For 7 films with (11-20) faces, the surface energy and mean nearest-neighbour distance given below were obtained from SevenNet-0 calculations carried out in SevenNet.

| crystal | crystal structure | film | surface energy (J/m²) | mean nearest-neighbour distance (Å) |
|---|---|---|---|---|
| Cs2IF(11-20) | R-3m | 4.8 Å | 0.05 | 3.073 |
| Bi(11-20) | R-3m | 4.6 Å | 0.17 | 3.047 |
| AlGaInAs3(11-20) | P3m1 | 4.1 Å | 0.38 | 2.481 |
| MnSb(11-20) | NiAs type | 8.2 Å | 0.88 | 2.586 |
| Si3GeSnC3(11-20) | R3m | 5.0 Å | 0.89 | 1.925 |
| TiS(11-20) | WC type | 8.2 Å | 1.04 | 2.428 |
| IrRu(11-20) | WC type | 4.1 Å | 2.95 | 2.453 |

Mean nearest-neighbour distance and surface energy are negatively correlated in this set: crystals whose mean nearest-neighbour distance is larger mostly have a lower surface energy. One exception concerns IrRu(11-20) and Si3GeSnC3(11-20). The mean nearest-neighbour distance is larger for IrRu(11-20) (2.453 Å) than for Si3GeSnC3(11-20) (1.925 Å), whereas the surface energy is higher for IrRu(11-20) (2.95 J/m²) than for Si3GeSnC3(11-20) (0.89 J/m²).